All values in the table come from PBE+D3(BJ) calculations in GPAW, and they cover the volume per atom, formation energy and density of 15 crystals that contain silicon.

| crystal | volume per atom (Å³) | formation energy (eV/atom) | density (g/cm³) |
|---|---|---|---|
| SiSeS (Ima2) | 25.4 | −0.552 | 3.034 |
| SiC (P3m1) | 10.3 | −0.291 | 3.218 |
| Si2AsP (Cm) | 20.7 | −0.095 | 3.257 |
| Si4SnC7 (P-6) | 13.2 | 0.479 | 3.291 |
| SiS2 (Pa-3) | 15.3 | −0.360 | 3.328 |
| Mg2ZnSi3N6 (Cm) | 10.7 | −0.780 | 3.650 |
| Na2ZnSiSe4 (P-3m1) | 24.1 | −0.349 | 3.923 |
| Si4SnC5 (I-4) | 11.3 | −0.062 | 4.290 |
| SiSnSe2S2 (Pm) | 21.7 | −0.435 | 4.699 |
| SiGe2SnSe4S4 (Pm) | 21.3 | −0.337 | 4.793 |
| SiSn2O2 (I-4m2) | 18.7 | −0.422 | 5.276 |
| SiPbAs2 (R3m) | 28.4 | 0.153 | 5.637 |
| NbSi2Bi (P6_3mc) | 25.6 | 0.727 | 5.801 |
| CrSiTe3 (R-3) | 26.0 | −0.192 | 5.908 |
| WSi2 (I4/mmm) | 13.3 | −0.466 | 9.996 |

No clear link shows up between the volume per atom and the formation energy in this set. NbSi2Bi and CrSiTe3 have nearly the same volume per atom (25.6 Å³ and 26.0 Å³), but clearly different values of the formation energy: 0.727 eV/atom against −0.192 eV/atom. NbSi2Bi has the highest formation energy in the table, at 0.727 eV/atom, and Mg2ZnSi3N6 the lowest, at −0.780 eV/atom.